## Data on point defects in crystals that contain sodium: distance to the site's neighbours and change in volume per atom

Listed here are 12 point defects in crystals that contain sodium together with their distance to the site's neighbours and change in volume per atom, which were computed with PET-OMat-S using UPET 0.3.1.

\begin{tabular}{lrrrr}
\hline
crystal & crystal structure & defect & mean distance to neighbours (Å) & change in volume (\%) \\
\hline
Na3SbO4 & P-43n & Sn-doped, cell of 32 atoms & 1.9852 & 0.625 \\
Na2PdC2 & P-3m1 & Ag-doped, cell of 30 atoms & 2.0225 & 0.505 \\
NaRhO2 & R-3m & Pt-doped, +0.75\% biaxial strain in the (0001) plane, cell of 28 atoms & 2.0769 & 0.481 \\
BaNa2BrN & P4/mmm & 6.25\% Cd & 2.1151 & 0.917 \\
NaLi7O4 & P-43m & Cd-doped, cell of 48 atoms & 2.3828 & 1.554 \\
NaF & rock salt & K-doped, cell of 32 atoms & 2.5130 & 3.741 \\
NaInSe2 & R-3m & 25\% Ti & 2.6646 & -2.407 \\
Cs2Na2PBr & P4mm & 12.5\% Pb & 2.7201 & 3.566 \\
Na4ZnFe3As4 & Pmm2 & 12.5\% Pb & 2.7358 & 3.414 \\
NaBr & rock salt & S-doped, cell of 32 atoms & 2.8219 & 1.110 \\
NaLiSc2Te4 & P4/mmm & 25\% Br & 2.9540 & -3.177 \\
Na3BrO & Pm-3m & 14.3\% S & 3.0969 & -1.045 \\
\hline
\end{tabular}

Across these entries, the change in volume per atom does not follow the distance to the site's neighbours in any recognizable way. Among the entries, K-doped NaF has the largest change in volume per atom at 3.741 %, while NaLiSc2Te4 with 25% Br has the smallest, at −3.177 %.